**Density and volume per atom of crystals that contain barium**

What follows is a table of density and volume per atom for 10 crystals that contain barium, computed with PET-OMat-S in UPET. The mean atomic mass is fixed by the formula, so it is not something the calculations produced.

```
crystal     structure  density (g/cm³)  mean atomic mass (u)  volume per atom (Å³)
CsBa2AsBr2      P-6m2             4.17                107.05                 42.61
Ba3Cd2As4        C2/m             5.63                104.06                 30.71
BaGe2        I4_1/amd             5.44                 94.20                 28.74
Ba2MnWO6        Fm-3m             6.99                 60.94                 14.49
BaHfSn2O7        Imma             7.27                 60.48                 13.81
BaSrNiWO6       F-43m             7.02                 56.35                 13.32
Ba3Mn2O8         R-3m             5.11                 49.99                 16.25
Ba3ZrTi2O9       Pmm2             5.84                 49.53                 14.09
BaZrAl2O6      P2_1/c             4.48                 37.85                 14.04
Ba2CuB6O12        R-3             3.95                 28.34                 11.92
```

There is a tendency for a larger volume per atom to go with a higher mean atomic mass. It is a tendency, not a strict rule. The tendency does not hold for Ba3Mn2O8 and BaHfSn2O7. Although Ba3Mn2O8 has a larger volume per atom (16.25 Å³ against 13.81 Å³), its mean atomic mass (49.99 u) is lower than that of BaHfSn2O7 (60.48 u). Another pair that does not fit is Ba3ZrTi2O9 and BaSrNiWO6. Although Ba3ZrTi2O9 has the larger volume per atom, at 14.09 Å³ versus 13.32 Å³, its mean atomic mass is lower: 49.53 u against 56.35 u for BaSrNiWO6. Of the crystals in the table, CsBa2AsBr2 has the largest volume per atom (42.61 Å³) and Ba2CuB6O12 the smallest volume per atom (11.92 Å³).